# Formation energy and density across a set of crystals that contain rubidium

The values in this table were calculated, not taken from elsewhere: formation energy and density for 10 crystals that contain rubidium, from PET-OMat-S runs in UPET.

```json
[
  {"crystal": "RbAu5 (P6/mmm)", "formation energy (eV/atom)": -0.21, "density (g/cm³)": 12.980},
  {"crystal": "Rb4Au7Sn2 (R-3m)", "formation energy (eV/atom)": -0.37, "density (g/cm³)": 7.858},
  {"crystal": "CsRb4Ca2As3 (I4/mmm)", "formation energy (eV/atom)": -0.53, "density (g/cm³)": 3.396},
  {"crystal": "Rb2Se5 (P2_12_12_1)", "formation energy (eV/atom)": -0.59, "density (g/cm³)": 3.683},
  {"crystal": "Rb2Pd3Se4 (Fddd)", "formation energy (eV/atom)": -0.73, "density (g/cm³)": 5.190},
  {"crystal": "CsRbCdSnI6 (Pm)", "formation energy (eV/atom)": -1.06, "density (g/cm³)": 4.375},
  {"crystal": "Rb2Li2SeS (P4mm)", "formation energy (eV/atom)": -1.19, "density (g/cm³)": 3.189},
  {"crystal": "Rb2AlTlCl6 (P4/mmm)", "formation energy (eV/atom)": -1.58, "density (g/cm³)": 3.118},
  {"crystal": "Rb2SrPbBr6 (P2_1/c)", "formation energy (eV/atom)": -1.78, "density (g/cm³)": 3.922},
  {"crystal": "Rb3BrCl2 (P-6m2)", "formation energy (eV/atom)": -1.98, "density (g/cm³)": 2.858}
]
```

Crystals with a higher formation energy mostly had a higher density as well. One exception was CsRb4Ca2As3: its formation energy was higher than that of CsRbCdSnI6 (−0.53 eV/atom against −1.06 eV/atom), yet its density was lower (3.396 g/cm³ against 4.375 g/cm³). Of all the crystals in the table, RbAu5 came out with the highest density, 12.980 g/cm³, while Rb3BrCl2 came out with the lowest density, 2.858 g/cm³.